For 9 crystals that contain gallium, we calculated the Fermi velocity and density of states near the Fermi level with r2SCAN, using VASP 6.6.1. The results are collected in the table that follows. The atomic positions and cell shapes come from an earlier relaxation with PBE, a different method from the one used for the values themselves. Unlike the other columns, the mean atomic mass requires no calculation of the crystal. The formula alone fixes it.

| crystal | structure | mean atomic mass (u) | mean Fermi velocity (×10⁵ m/s) | DOS within 0.2 eV of the Fermi level (states/eV per atom) |
|---|---|---|---|---|
| GaBi | R-3m | 139 | 11.62 | 0.54 |
| LiGaTeS | P3m1 | 59 | 4.50 | 0.21 |
| CaGa2 | P6/mmm | 60 | 6.18 | 0.43 |
| DyGa2 | P6/mmm | 101 | 2.24 | 1.20 |
| GaPb | I-4m2 | 138 | 10.59 | 0.55 |
| GaCuO2 | R3m | 41 | 1.71 | 0.36 |
| Ta2AlGa | Cmmm | 115 | 6.06 | 0.37 |
| GaAgAu2 | P-6m2 | 143 | 11.52 | 0.21 |
| AlGaSbN | P-6m2 | 58 | 3.78 | 0.41 |

As a rule of thumb, the mean atomic mass follows the Fermi velocity here. A crystal whose Fermi velocity is higher mostly has a mean atomic mass that is higher. Compare LiGaTeS and DyGa2: the Fermi velocity is higher for LiGaTeS (4.50 ×10⁵ m/s, against 2.24 ×10⁵ m/s), while the mean atomic mass is lower (59 u, against 101 u).

CaGa2 and Ta2AlGa are a near match in Fermi velocity (6.18 ×10⁵ m/s and 6.06 ×10⁵ m/s) but not in mean atomic mass, which is 60 u for CaGa2 and 115 u for Ta2AlGa. No crystal here exceeds GaBi in Fermi velocity, which reaches 11.62 ×10⁵ m/s, and none falls below GaCuO2, at 1.71 ×10⁵ m/s.